# Crystals of three elements compared by elastic constant C12, shear modulus and Debye temperature

Below are elastic constant C12, shear modulus and Debye temperature of 18 crystals of three elements, calculated with PBE using CP2K.

```json
[
  {"crystal": "InAlSb2", "structure": "R3m", "C12 (GPa)": 25.9, "shear modulus (GPa)": 23.89, "elastic Debye temperature (K)": 230},
  {"crystal": "In2AsP", "structure": "P3m1", "C12 (GPa)": 38.6, "shear modulus (GPa)": 26.90, "elastic Debye temperature (K)": 254},
  {"crystal": "NaSbS2", "structure": "R-3m", "C12 (GPa)": 25.4, "shear modulus (GPa)": 27.17, "elastic Debye temperature (K)": 313},
  {"crystal": "In2AsP", "structure": "R3m", "C12 (GPa)": 36.1, "shear modulus (GPa)": 27.38, "elastic Debye temperature (K)": 257},
  {"crystal": "Al4Sb3As", "structure": "R3m", "C12 (GPa)": 31.0, "shear modulus (GPa)": 31.59, "elastic Debye temperature (K)": 305},
  {"crystal": "Al4Sb3As", "structure": "P-43m", "C12 (GPa)": 36.9, "shear modulus (GPa)": 32.01, "elastic Debye temperature (K)": 307},
  {"crystal": "LaPtBi", "structure": "half-Heusler", "C12 (GPa)": 48.7, "shear modulus (GPa)": 34.01, "elastic Debye temperature (K)": 196},
  {"crystal": "Ti3TlN", "structure": "Pm-3m", "C12 (GPa)": 135.7, "shear modulus (GPa)": 36.40, "elastic Debye temperature (K)": 291},
  {"crystal": "Al4SbAs3", "structure": "P-43m", "C12 (GPa)": 43.6, "shear modulus (GPa)": 37.30, "elastic Debye temperature (K)": 356},
  {"crystal": "GaAlAs2", "structure": "P3m1", "C12 (GPa)": 40.5, "shear modulus (GPa)": 38.91, "elastic Debye temperature (K)": 347},
  {"crystal": "BaLiH3", "structure": "cubic perovskite", "C12 (GPa)": 12.3, "shear modulus (GPa)": 40.42, "elastic Debye temperature (K)": 455},
  {"crystal": "YPtSb", "structure": "half-Heusler", "C12 (GPa)": 67.1, "shear modulus (GPa)": 48.72, "elastic Debye temperature (K)": 263},
  {"crystal": "MgSnN2", "structure": "R3m", "C12 (GPa)": 71.5, "shear modulus (GPa)": 54.72, "elastic Debye temperature (K)": 456},
  {"crystal": "BaMoO3", "structure": "cubic perovskite", "C12 (GPa)": 115.4, "shear modulus (GPa)": 89.45, "elastic Debye temperature (K)": 502},
  {"crystal": "NbRuMo2", "structure": "Heusler", "C12 (GPa)": 182.0, "shear modulus (GPa)": 91.49, "elastic Debye temperature (K)": 400},
  {"crystal": "AlIn2N3", "structure": "P-3m1", "C12 (GPa)": 129.2, "shear modulus (GPa)": 103.44, "elastic Debye temperature (K)": 557},
  {"crystal": "HfSiO4", "structure": "I4_1/amd", "C12 (GPa)": 60.8, "shear modulus (GPa)": 108.01, "elastic Debye temperature (K)": 593},
  {"crystal": "SiSnC2", "structure": "I-42d", "C12 (GPa)": 95.6, "shear modulus (GPa)": 130.27, "elastic Debye temperature (K)": 684}
]
```

Where the shear modulus is higher, the Debye temperature is mostly higher as well. An exception: LaPtBi has a higher shear modulus than NaSbS2 (34.01 GPa, 27.17 GPa), and still its Debye temperature is lower (196 K, 313 K). The highest Debye temperature belongs to SiSnC2 (684 K) and the lowest to LaPtBi (196 K).